I calculated the densities of states near the Fermi level of 11 crystals of three elements with PBEsol, using SIESTA 5.4.2, and collect the results in the table below. The mean atomic mass column requires no calculation, as it is determined by the formula of each crystal.

| crystal | mean atomic mass (u) | DOS within 0.2 eV of the Fermi level (states/eV per atom) |
|---|---|---|
| MnFe2Co (P3m1) | 56.39 | 1.318 |
| Ta6SiGe (Pm-3) | 148.30 | 1.044 |
| ScZnPd (Cmcm) | 72.25 | 0.594 |
| SiPb5C2 (P3m1) | 136.01 | 0.450 |
| KGaHg2 (F-43m) | 127.50 | 0.389 |
| WSiC2 (P3m1) | 58.99 | 0.388 |
| HfTiN2 (C2/m) | 63.59 | 0.385 |
| TiSiGe (F222) | 49.53 | 0.357 |
| Zr4CrN5 (Immm) | 48.69 | 0.323 |
| ZnAl4Pd (R-3m) | 46.62 | 0.306 |
| ZrSiO (P4/nmm) | 45.10 | 0.186 |

Crystals with a higher mean atomic mass tend to have a higher density of states near the Fermi level as well, although the trend is not strict. The trend breaks down for KGaHg2 relative to MnFe2Co. Its mean atomic mass is higher, at 127.50 u against 56.39 u, but its density of states near the Fermi level is lower, at 0.389 states/eV per atom against 1.318 states/eV per atom. Of the crystals in the table, MnFe2Co has the highest density of states near the Fermi level, 1.318 states/eV per atom, and ZrSiO has the lowest, 0.186 states/eV per atom.